What we had here were 6 films that contain tantalum, and for each of them we calculated the work function and density of states near the Fermi level with WC, using SIESTA. We did not relax the structures in these runs. That had been done beforehand with r2SCAN.

```
crystal,crystal structure,film,work function (eV),DOS within 0.2 eV of the Fermi level (states/eV per atom)
TiTaSi2Ge2(100),C2,6.4 Å,4.217,0.55
TaNb2Al9(001),Immm,17.2 Å,4.113,0.34
HfTaNbC3(010),Imm2,11.2 Å,3.373,0.41
TaNbC2(11-20),R-3m,4.7 Å,3.938,0.57
TiTaRu2(110),P4/mmm,8.7 Å,4.289,0.67
Ta3CN2(010),Amm2,13.5 Å,4.372,0.39
```

The densities of states near the Fermi level and work functions in the table did not line up in any clear way.